Calculated densities of states near the Fermi level of crystals that contain hydrogen

Below are calculated values for 9 crystals that contain hydrogen. The table gives the densities of states near the Fermi level, computed with PW91 in FLEUR. All structures come from an earlier relaxation with PBE. The mean atomic mass is not a result of the calculations. It follows from the formula.

```
crystal,structure,DOS within 0.2 eV of the Fermi level (states/eV per atom),mean atomic mass (u)
ZrSiH3,Cmcm,0.17,24.47
TiFeH2,Pmma,0.71,26.43
CaHfH6,R-3m,0.06,28.08
LaScH4,R-3m,0.33,31.32
ZrGeH3,Cmcm,0.15,33.38
VCrH,Cm,0.61,34.65
BaHfH6,R-3m,0.08,40.23
ZrSbH3,Cmcm,0.23,43.20
ZrPbH3,Cmcm,0.20,60.29
```

Here the mean atomic mass and the density of states near the Fermi level seem unrelated. Neither tracks the other in a clear way. At the top of the range in density of states near the Fermi level is TiFeH2, with 0.71 states/eV per atom. At the bottom is CaHfH6, with 0.06 states/eV per atom.